For 11 crystals that contain cadmium we calculated the mean nearest-neighbour distance, minimum direct gap and density with WC, using GPAW. The results are collected in the table below. Do not count the mean atomic mass among the computed results. It is fixed by the formula.

| crystal | mean atomic mass (u) | mean nearest-neighbour distance (Å) | minimum direct gap (eV) | density (g/cm³) |
|---|---|---|---|---|
| Be3CdS4 (P3m1) | 33.5 | 2.138 | 1.966 | 3.36 |
| BeCdSeS (P3m1) | 58.1 | 2.286 | 0.996 | 4.70 |
| MgZnCdS3 (P3m1) | 49.7 | 2.393 | 1.603 | 3.74 |
| Zn3Cd3Se2S4 (P3m1) | 68.3 | 2.415 | 1.083 | 4.95 |
| CdCl2 (rutile) | 61.1 | 2.592 | 2.460 | 4.08 |
| MgCdS2 (R-3m) | 50.2 | 2.633 | 1.518 | 4.48 |
| CdSnSe2 (P-4m2) | 97.3 | 2.708 | 0.588 | 4.99 |
| CdSnS2 (R-3m) | 73.8 | 2.759 | 0.616 | 5.64 |
| NaCdCl3 (cubic perovskite) | 48.4 | 2.773 | 2.658 | 2.99 |
| CdPbS2 (R-3m) | 95.9 | 2.776 | 1.015 | 7.08 |
| CdTe (zinc blende) | 120.0 | 2.802 | 0.648 | 5.88 |

In most rows, a larger minimum direct gap is paired with a lower density. Treat this as a tendency, not a rule. A counterexample: CdPbS2 (minimum direct gap 1.015 eV, density 7.08 g/cm³) and CdSnSe2 (minimum direct gap 0.588 eV, density 4.99 g/cm³). The minimum direct gap of CdPbS2 is larger, yet its density is higher. Averaged over the 3 crystals that contain selenium, the minimum direct gap is 0.889 eV, compared with 1.560 eV for the remaining crystals.